### Calculated mean nearest-neighbour distances for crystals that contain germanium

I ran PET-MAD-S 1.6 calculations in UPET 0.3.1 on 9 crystals that contain germanium to get their mean nearest-neighbour distances. The table gives the results. The mean atomic mass is determined by the formula and is not a computed result.

```
crystal     structure  mean nearest-neighbour distance (Å)  mean atomic mass (u)
Si3GeC4         P-43m                                 1.90                    26
GeSn2Sb            Cm                                 2.81                   108
Si5Ge4SnC2         Cm                                 2.13                    48
Ge7SnPb4           Cm                                 2.63                   121
Ge7C             P3m1                                 2.28                    65
In4GeSb2Se      I-42m                                 2.69                   107
ScGe             Cmcm                                 2.69                    59
SiGeO4             Cc                                 1.64                    27
Ti4ZnGeC2       P-6m2                                 2.27                    44
```

GeSn2Sb has the largest mean nearest-neighbour distance in the table, 2.81 Å, and SiGeO4 the smallest, 1.64 Å. As a rule, a larger mean nearest-neighbour distance goes with a higher mean atomic mass in this table. An exception I find is In4GeSb2Se, whose mean nearest-neighbour distance (2.69 Å) is larger than that of Ge7SnPb4 (2.63 Å) while its mean atomic mass (107 u) is lower than that of Ge7SnPb4 (121 u).